Table of band gap, ionisation energy and electron affinity for sheets that contain sulfur

Here are 9 sheets that contain sulfur with their band gap, ionisation energy and electron affinity. The values come from r2SCAN calculations run in the unnamed code. The crystal structures were relaxed with PBE+D3(BJ) beforehand.

```
crystal,form,band gap (eV),ionisation energy (eV),electron affinity (eV)
WMoS4,single layer,1.912,6.019,4.1
SnS2,3 layers,1.637,6.975,5.3
In2SeS,2 layers,1.609,6.234,4.6
Hf2Se3S,3 layers,0.772,5.891,5.1
NiPS3,2 layers,0.736,5.625,4.9
MgTiP2S6,2 layers,0.308,4.673,4.4
TiSnS4,single layer,0.286,6.659,6.4
MnS2,"parallel, S over S",0.223,5.761,5.5
GeSeS,single layer,0.192,5.952,5.8
```

- Crystals with a larger electron affinity mostly have a smaller band gap, though not in every case.
- This does not hold for SnS2 and MgTiP2S6, though: the electron affinity of SnS2 is larger (5.3 eV compared with 4.4 eV), yet its band gap is larger than that of MgTiP2S6 (1.637 eV compared with 0.308 eV).
- The largest band gap belongs to WMoS4 (1.912 eV), the smallest to GeSeS (0.192 eV).